### Density, band gap, Debye temperature and longitudinal speed of sound of crystals that contain zirconium

The table lists density, band gap, Debye temperature and longitudinal speed of sound for 10 crystals that contain zirconium, all computed with GFN1-xTB in tblite.

| crystal | structure | density (g/cm³) | band gap (eV) | elastic Debye temperature (K) | longitudinal speed of sound (km/s) |
|---|---|---|---|---|---|
| ZrSe2 | Pca2_1 | 6.017 | 0.442 | 262.32 | 4.143 |
| ZrSe2 | Pa-3 | 5.900 | 0.174 | 288.94 | 4.574 |
| Zr3HfSe7S | C2 | 5.533 | 0.541 | 221.71 | 3.529 |
| ZrS2 | Pca2_1 | 4.221 | 0.667 | 345.27 | 5.244 |
| ZrS2 | fluorite | 4.214 | 0.000 | 321.16 | 5.309 |
| ZrSi4GeN8 | I-4 | 4.106 | 2.094 | 531.20 | 7.753 |
| ZrSi3Ge3C | P3m1 | 4.026 | 0.367 | 325.80 | 5.601 |
| ZrSi5N8 | I-4 | 3.698 | 1.845 | 603.53 | 8.598 |
| ZrSi5C6 | P31m | 3.504 | 1.326 | 721.74 | 9.271 |
| ZrSi5N8 | Pm | 3.393 | 1.580 | 574.27 | 8.108 |

ZrSi5C6 tops the table in Debye temperature with 721.74 K, while Zr3HfSe7S sits at the bottom with 221.71 K. Where the longitudinal speed of sound is higher, the Debye temperature is mostly higher as well. One exception is ZrS2 (fluorite). Its longitudinal speed of sound is higher than that of ZrS2 (Pca2_1) (5.309 km/s vs 5.244 km/s), but its Debye temperature is lower (321.16 K vs 345.27 K). Split the table: the 5 crystals that contain silicon average 551.31 K in Debye temperature, the others 287.88 K. Whether every crystal here can actually be made is not something these calculations tell you. Some are purely hypothetical.